We calculated the distance to the site's neighbours and change in volume per atom of 15 point defects in crystals that contain silicon with PBE in GPAW 26.7.0 and give the results in the table.

| crystal | crystal structure | defect | mean distance to neighbours (Å) | change in volume (%) |
|---|---|---|---|---|
| ScTaSi2O8 | I-4m2 | 16.7% Al | 1.75 | 1.2 |
| Si3C | P-4m2 | 16.7% P | 1.99 | −0.6 |
| SiGe2C | Pmm2 | B-doped, cell of 32 atoms | 2.09 | 0.9 |
| SiGe | Amm2 | B-doped, −1.2% biaxial strain in the (100) plane, cell of 32 atoms | 2.14 | −1.4 |
| Si4Ge3C | Amm2 | Al-doped, cell of 32 atoms | 2.27 | 0.1 |
| SiGeN2O | Cm | Cl-doped, cell of 30 atoms | 2.34 | 3.1 |
| TaSiC2 | P3m1 | 25% As | 2.38 | 16.1 |
| Si5Ge7 | P3m1 | 14.3% As | 2.47 | 1.1 |
| SiGe2Pb | R3m | 25% Ga | 2.50 | −4.7 |
| SiGe5Sn2 | P3m1 | 5% Ga | 2.55 | −0.2 |
| TiSi | Pnma | 25% V | 2.58 | −2.8 |
| Ru5Si4Ge | R-3m | 25% Al | 2.58 | 0.7 |
| W4Si7Ge | Amm2 | Ga-doped, cell of 24 atoms | 2.68 | 0.8 |
| HfTiSi4 | F222 | W-doped, cell of 36 atoms | 2.70 | −1.7 |
| Si2Ge13Sn | P3m1 | Bi-doped, cell of 48 atoms | 2.80 | 1.8 |

No crystal here has a distance to the site's neighbours above that of Bi-doped Si2Ge13Sn, which is 2.80 Å, and none has one below that of ScTaSi2O8 with 16.7% Al, which is 1.75 Å. In this table the change in volume per atom and the distance to the site's neighbours show no clear relation. Averaged over the 4 crystals that contain carbon, the distance to the site's neighbours is 2.18 Å. Over the rest it is 2.46 Å.